Calculated minimum direct gap, formation energy and maximum zone-centre phonon frequency without LO shift for crystals that contain carbon

14 crystals that contain carbon. Columns: minimum direct gap, formation energy and maximum zone-centre phonon frequency without LO shift. Values calculated with PBEsol, run in CP2K 2026.2.

| crystal | structure | minimum direct gap (eV) | formation energy (eV/atom) | max. phonon at Γ, no LO shift (cm⁻¹) |
|---|---|---|---|---|
| K2SrC2O6 | R-3m | 3.852 | -2.02 | 1403.1 |
| SiCO4 | F222 | 6.869 | -1.69 | 1368.9 |
| CaHgC2O6 | R-3 | 2.852 | -1.63 | 1374.8 |
| K2ZnC2O6 | R-3m | 2.780 | -1.61 | 1383.7 |
| GeC3O8 | C2 | 3.769 | -1.03 | 1189.8 |
| SrCN2 | R-3m | 4.160 | -0.89 | 1999.7 |
| Al2CS | R3m | 1.682 | -0.45 | 726.6 |
| HfC | zinc blende | 0.188 | -0.37 | 554.6 |
| ZrSiC2 | P3m1 | 0.819 | 0.00 | 762.2 |
| ZrGeC2 | P3m1 | 1.238 | 0.28 | 653.3 |
| SrAs2C | R-3m | 0.583 | 0.31 | 1065.9 |
| SiC3 | P3m1 | 3.598 | 0.44 | 1107.4 |
| SnC | wurtzite | 1.347 | 0.91 | 608.8 |
| GeSnC6 | P-42m | 0.815 | 1.28 | 980.7 |

Range of maximum zone-centre phonon frequency without LO shift: from 554.6 cm⁻¹ for HfC to 1999.7 cm⁻¹ for SrCN2. Crystals with a larger minimum direct gap mostly have a higher maximum zone-centre phonon frequency without LO shift as well. Exception: SnC has the larger minimum direct gap (1.347 eV vs 0.583 eV for SrAs2C), but its maximum zone-centre phonon frequency without LO shift is lower (608.8 cm⁻¹ vs 1065.9 cm⁻¹). The 3 crystals that contain strontium average 1489.6 cm⁻¹ in maximum zone-centre phonon frequency without LO shift. The others average 973.7 cm⁻¹.